## Calculated surface energy and mean nearest-neighbour distance of films with (010) faces that contain tellurium

The following table gathers calculated surface energy and mean nearest-neighbour distance for 11 films with (010) faces that contain tellurium. The calculations were performed in SevenNet 0.13.0 at the SevenNet-0 level.

```json
[
  {"crystal": "InTe(010)", "crystal structure": "C2/m", "film": "6.7 Å", "surface energy (J/m²)": 0.220, "mean nearest-neighbour distance (Å)": 2.958},
  {"crystal": "Zn2CrTe3(010)", "crystal structure": "Imm2", "film": "6.6 Å", "surface energy (J/m²)": 0.151, "mean nearest-neighbour distance (Å)": 2.638},
  {"crystal": "Pb5Te3Se2(010)", "crystal structure": "C2/m", "film": "6.3 Å", "surface energy (J/m²)": 0.090, "mean nearest-neighbour distance (Å)": 2.979},
  {"crystal": "GeSn2Te2Se(010)", "crystal structure": "P2_1/m", "film": "4.3 Å", "surface energy (J/m²)": 0.111, "mean nearest-neighbour distance (Å)": 2.796},
  {"crystal": "Zn5HgTe6(010)", "crystal structure": "Cm", "film": "19.5 Å", "surface energy (J/m²)": 0.206, "mean nearest-neighbour distance (Å)": 2.667},
  {"crystal": "Ge6TeSe5(010)", "crystal structure": "Cm", "film": "5.9 Å", "surface energy (J/m²)": 0.264, "mean nearest-neighbour distance (Å)": 2.511},
  {"crystal": "Ge2Sb2Te5(010)", "crystal structure": "Cm", "film": "9.0 Å", "surface energy (J/m²)": 0.086, "mean nearest-neighbour distance (Å)": 2.824},
  {"crystal": "GaInTeS2(010)", "crystal structure": "Imm2", "film": "7.5 Å", "surface energy (J/m²)": 0.276, "mean nearest-neighbour distance (Å)": 2.439},
  {"crystal": "FeTe2(010)", "crystal structure": "Pnnm", "film": "15.6 Å", "surface energy (J/m²)": 0.572, "mean nearest-neighbour distance (Å)": 2.515},
  {"crystal": "Cd5Te4Se(010)", "crystal structure": "R3m", "film": "9.3 Å", "surface energy (J/m²)": 0.160, "mean nearest-neighbour distance (Å)": 2.760},
  {"crystal": "Te(010)", "crystal structure": "Pm-3m", "film": "13.7 Å", "surface energy (J/m²)": 0.080, "mean nearest-neighbour distance (Å)": 3.094}
]
```

A larger mean nearest-neighbour distance tends to go with a lower surface energy in this table. The tendency does not hold for InTe(010) and Zn2CrTe3(010). Although the mean nearest-neighbour distance of InTe(010) is larger (2.958 Å as against 2.638 Å), its surface energy of 0.220 J/m² is higher than the 0.151 J/m² of Zn2CrTe3(010). A similar mean nearest-neighbour distance does not guarantee a similar surface energy: Ge6TeSe5(010) (2.511 Å) and FeTe2(010) (2.515 Å) have surface energies of 0.264 J/m² and 0.572 J/m² respectively.